## Results for films with (11-20) faces: mean nearest-neighbour distance and surface energy

I ran PET-OMAD-S calculations in UPET for 13 films with (11-20) faces, and the table gives their mean nearest-neighbour distance and surface energy.

```
crystal           crystal structure    film  mean nearest-neighbour distance (Å)  surface energy (J/m²)
NbSiC2(11-20)                   R3m   4.8 Å                                1.892                  2.001
InN(11-20)                 wurtzite   9.0 Å                                2.115                  1.427
SnPbO2(11-20)                   R3m   5.7 Å                                2.130                  0.112
In2CO(11-20)                  P-6m2   5.8 Å                                2.184                  0.883
VP(11-20)                 NiAs type  12.4 Å                                2.333                  2.151
AlInP2(11-20)                   R3m   8.1 Å                                2.386                  0.797
ZnCdSe2(11-20)                  R3m   4.1 Å                                2.420                  0.284
AlIn2AsP2(11-20)               P3m1   8.3 Å                                2.453                  0.650
GaInSbAs(11-20)                 R3m   4.4 Å                                2.529                  0.361
Cd2TeSe(11-20)                 P3m1   9.1 Å                                2.638                  0.227
PdSb(11-20)               NiAs type   6.1 Å                                2.652                  0.881
Al(11-20)                       hcp  10.0 Å                                2.754                  1.091
Ti2Sn(11-20)               P6_3/mmc   7.0 Å                                2.758                  1.495
```

The mean nearest-neighbour distance does not follow the surface energy in any clear way here.